## Worked example: ionisation energy and band gap of films with (110) faces that contain arsenic

For 10 films with (110) faces that contain arsenic, the ionisation energy and band gap are given in the following table. The values were obtained from calculations with LDA in VASP.

\begin{tabular}{lrrrr}
\hline
crystal & crystal structure & film & ionisation energy (eV) & band gap (eV) \\
\hline
GaAs(110) & Pa-3 & 12.2 Å & 4.8 & 0.18 \\
Zn2Ge2As3P(110) & – & 8 Å, P at the surface & 5.2 & 0.36 \\
In3Sb2As(110) & – & 14 Å, As at the surface & 4.8 & 0.40 \\
Ga2SbAs(110) & – & 9 Å, As at the surface & 4.9 & 0.56 \\
In2SbAs(110) & – & 9 Å, As at the surface & 4.9 & 0.62 \\
AlAs(110) & zinc blende & 10.1 Å & 5.5 & 0.72 \\
Si6AsN5O3(110) & – & 14 Å, As at the surface & 5.7 & 0.86 \\
MgSiAs2(110) & I-42d & 10.5 Å & 5.4 & 0.91 \\
In3AsP2(110) & – & 12 Å, As at the surface & 5.1 & 0.92 \\
ZnGeAs2(110) & I-42d & 4.0 Å & 5.5 & 0.94 \\
\hline
\end{tabular}

- The largest band gap in the table is found for ZnGeAs2(110) (0.94 eV), and the smallest band gap for GaAs(110) (0.18 eV).
- It can be seen that ionisation energy and band gap mostly rise together: the crystals with a higher ionisation energy usually have a larger band gap.
- An exception to this tendency is formed by AlAs(110) and In3AsP2(110). The ionisation energy of AlAs(110) is higher (5.5 eV against 5.1 eV), yet its band gap (0.72 eV) is smaller than that of In3AsP2(110) (0.92 eV).
- A further exception is found for Zn2Ge2As3P(110) and In2SbAs(110). The higher ionisation energy is held by Zn2Ge2As3P(110) (5.2 eV against 4.9 eV), yet its band gap is smaller: 0.36 eV compared with 0.62 eV for In2SbAs(110).